## Crystals that contain barium: calculated Debye temperature, density and elastic constant C13

The following table summarizes the Debye temperature, density and elastic constant C13 of 8 crystals that contain barium, as calculated with CP2K 2026.2 at the PBE level. The mean atomic mass in the table is not a result of the calculations but follows directly from the chemical formula.

```
crystal    structure  mean atomic mass (u)  elastic Debye temperature (K)  density (g/cm³)  C13 (GPa)
BaCa2AsP        P4mm                 64.68                          183.0             2.93      20.40
BaPbF4          R-3m                 70.09                          247.7             5.95      43.48
BaSrSO           R3m                 68.25                          256.5             4.49      32.30
BaTiO3           R3m                 46.64                          380.2             5.74      20.29
Ba2TiPbO6       P4mm                 62.57                          415.4             6.79      56.35
BaSrHf2O6      I-42m                 67.79                          483.9             7.84      89.39
Ba2ZrSnO6     P4/mmm                 58.06                          501.8             6.36      74.04
BaSrZr2O6      I-42m                 50.34                          531.3             5.62      88.54
```

On the whole, crystals with a higher Debye temperature are found to have a higher elastic constant C13. This tendency does not hold for BaTiO3 and BaPbF4. Although BaTiO3 has the higher Debye temperature of the two (380.2 K against 247.7 K), its elastic constant C13, 20.29 GPa, is lower than that of BaPbF4, 43.48 GPa. A mean elastic constant C13 of 70.08 GPa is obtained for the 3 crystals that contain strontium, and one of 42.91 GPa for the remaining crystals. These calculations do not reveal whether each of the crystals can be produced. Several of them have so far been described only on paper.